### Crystals that contain manganese: maximum atomic spin moment and density of states near the Fermi level

Here we list 8 crystals that contain manganese together with their maximum atomic spin moment and density of states near the Fermi level. The values are results of PBEsol calculations that we run in FLEUR.

\begin{tabular}{lrrr}
\hline
crystal & structure & max. spin moment of an atom (μB) & DOS within 0.2 eV of the Fermi level (states/eV per atom) \\
\hline
MnS2 & Pnnm & 1.070 & 0.27 \\
Mn4CdS5 & R-3m & 3.913 & 0.47 \\
Mn3Zn4Fe & P4/mmm & 2.785 & 0.62 \\
MnB & Cmcm & 1.651 & 0.65 \\
MnGaNi2 & Heusler & 3.214 & 0.68 \\
SrMnSi & P4/nmm & 2.047 & 0.71 \\
MnFe2Ni5 & Pmmm & 2.793 & 0.97 \\
MnCr3Si4 & R3 & 0.884 & 0.97 \\
\hline
\end{tabular}

Across the table, maximum atomic spin moment and density of states near the Fermi level vary without a clear pattern between them. Mn3Zn4Fe and MnFe2Ni5 show that a similar maximum atomic spin moment (2.785 μB and 2.793 μB) can go with clearly different densities of states near the Fermi level (0.62 states/eV per atom and 0.97 states/eV per atom).